# Volume per atom, density and maximum zone-centre phonon frequency without LO shift for a set of crystals of space group I-4m2 that contain tin

In the table below are the volume per atom, density and maximum zone-centre phonon frequency without LO shift of 6 crystals of space group I-4m2 that contain tin. These values were not taken from elsewhere but calculated by us with PBE in the unnamed plane-wave code.

| crystal | volume per atom (Å³) | density (g/cm³) | max. phonon at Γ, no LO shift (cm⁻¹) |
|---|---|---|---|
| SnPb | 30.99 | 8.732 | 98 |
| Si2Ge3Sn | 24.36 | 4.462 | 374 |
| GaSn | 23.97 | 6.526 | 136 |
| Si4Ge5Sn | 23.37 | 4.221 | 385 |
| ZnSn | 23.13 | 6.608 | 136 |
| Ce2SiSnO8 | 14.28 | 5.377 | 827 |

Of all the entries, SnPb shows the largest volume per atom, namely 30.99 Å³, and Ce2SiSnO8 the smallest, namely 14.28 Å³. The table suggests that a higher maximum zone-centre phonon frequency without LO shift goes, more often than not, with a smaller volume per atom. This tendency does not hold everywhere. Si2Ge3Sn has a higher maximum zone-centre phonon frequency without LO shift than ZnSn (374 cm⁻¹ against 136 cm⁻¹), yet its volume per atom of 24.36 Å³ is larger than the 23.13 Å³ of ZnSn. For the rest of the table the mean volume per atom is 26.03 Å³, whereas for the 3 crystals that contain silicon it is 20.67 Å³.